**Calculated values of longitudinal speed of sound, Debye temperature and bulk modulus across crystals that contain silver**

For 9 crystals that contain silver, we calculated the longitudinal speed of sound, Debye temperature and bulk modulus with PET-OMat-S, using UPET 0.3.1, and the results are collected in the table below.

| crystal | structure | longitudinal speed of sound (km/s) | elastic Debye temperature (K) | bulk modulus (GPa) |
|---|---|---|---|---|
| CdAg2PbTeS3 | Cm | 3.3 | 163.2 | 43.29 |
| CuAgPt | half-Heusler | 3.5 | 175.1 | 118.46 |
| CaLi2Ag3 | P-3m1 | 3.3 | 212.2 | 36.64 |
| CuAg | Pmmn | 3.9 | 222.0 | 108.65 |
| Ag2O | CdI2 type | 3.9 | 241.2 | 94.44 |
| Cu4Ag3Pt | Pmm2 | 4.0 | 252.7 | 126.86 |
| Fe3Ag | Cu3Au type | 4.4 | 262.9 | 126.94 |
| Ga4Ag2As2SeS3 | C2 | 4.3 | 264.5 | 56.60 |
| Co6AgIr | P-3m1 | 4.8 | 348.4 | 168.39 |

The longitudinal speed of sound and the Debye temperature largely move together, so a higher longitudinal speed of sound mostly comes with a higher Debye temperature. Compare CuAgPt with CaLi2Ag3. The longitudinal speed of sound is higher for CuAgPt (3.5 km/s against 3.3 km/s), but the Debye temperature of CuAgPt is lower (175.1 K against 212.2 K).